Values of band gap and density in crystals of two elements

Below you will find 8 crystals of two elements, each with its band gap and density as calculated in VASP 6.6.1 with LDA.

| crystal | band gap (eV) | density (g/cm³) |
|---|---|---|
| AuPt7 (Fm-3m) | 0.0 | 21.554 |
| FePd (CsCl type) | 0.0 | 10.344 |
| Al3Cu4 (I4/mmm) | 0.0 | 6.395 |
| LaY (P4/mmm) | 0.0 | 6.073 |
| GeC (wurtzite) | 2.3 | 5.909 |
| ThS3 (P2_1/m) | 1.7 | 5.627 |
| CaTe (rock salt) | 1.2 | 4.625 |
| ZrS2 (P2_1/c) | 0.4 | 4.418 |

On the whole, the band gap goes down as the density goes up: where the density is higher, the band gap is mostly smaller. An example that does not fit is GeC, whose density of 5.909 g/cm³ is higher than the 4.418 g/cm³ of ZrS2, while its band gap, at 2.3 eV, is larger than the 0.4 eV of ZrS2.